Crystals that contain chlorine: band gaps

This table covers 7 crystals that contain chlorine. Its columns give the band gaps, computed with WC using Elk. One point on the geometry. The structures come from an earlier relaxation with PBEsol. One column is different. The mean atomic mass comes from the formula, not from the calculations.

| crystal | band gap (eV) | mean atomic mass (u) |
|---|---|---|
| Ba2AsCl (R-3m) | 1.0 | 96 |
| YCl3 (P6_3/m) | 4.0 | 49 |
| K3BrCl2 (P-3m1) | 4.6 | 45 |
| Ba2PCl (R-3m) | 1.0 | 85 |
| Ba2NCl (R-3m) | 0.9 | 81 |
| LaCl3 (P6_3/m) | 3.9 | 61 |
| Ba2SbCl (R-3m) | 0.7 | 108 |

In the table, K3BrCl2 has the largest band gap. That value is 4.6 eV. At the other end sits Ba2SbCl, with 0.7 eV. Put the band gap next to the mean atomic mass. Where the band gap is larger, the mean atomic mass is mostly lower. Not every pair follows this. For Ba2AsCl, the band gap is 1.0 eV, above the 0.9 eV of Ba2NCl. But the mean atomic mass of Ba2AsCl is 96 u, which is higher than the 81 u of Ba2NCl. Look at the 4 crystals that contain barium. On average their band gap is 0.9 eV. For the rest it is 4.2 eV. Go down a group with one element: Ba2NCl 0.9 eV, Ba2PCl 1.0 eV, Ba2AsCl 1.0 eV, Ba2SbCl 0.7 eV. The band gap does not follow one direction along the way.